### Crystals that contain zirconium: minimum direct gap, formation energy and volume per atom

Here are 10 crystals that contain zirconium. For each one the table gives the minimum direct gap, formation energy and volume per atom. These are calculated values, from r2SCAN runs in VASP 6.6.1.

| crystal | structure | minimum direct gap (eV) | formation energy (eV/atom) | volume per atom (Å³) |
|---|---|---|---|---|
| Zr3SiO8 | P-43m | 4.43 | -3.584 | 10.6 |
| ZrHfO4 | P4/nbm | 4.42 | -3.813 | 11.0 |
| BaSrZr2O6 | Fm-3m | 3.79 | -3.622 | 14.6 |
| SrZr2SnO6 | P4/mmm | 3.31 | -3.058 | 14.3 |
| ZrSnPb2O6 | Pmm2 | 3.25 | -2.193 | 14.2 |
| ZrSi3Ge2N8 | Pm | 2.91 | -0.920 | 12.1 |
| KSrZrNbO6 | F-43m | 2.82 | -3.237 | 13.6 |
| Zr3TiS8 | Pmm2 | 1.40 | -1.624 | 24.3 |
| SrZrN2 | R-3m | 1.12 | -1.605 | 14.6 |
| ZrSi2C3 | I-4m2 | 0.55 | -0.129 | 12.3 |

Crystals with a larger minimum direct gap tend to have a lower formation energy. The rule is not strict. ZrSnPb2O6 is an exception. Its minimum direct gap is larger than that of KSrZrNbO6 (3.25 eV against 2.82 eV). Yet its formation energy is higher: -2.193 eV/atom against -3.237 eV/atom. The mean minimum direct gap is 3.67 eV for the 6 crystals that contain oxygen, and 1.50 eV for the rest.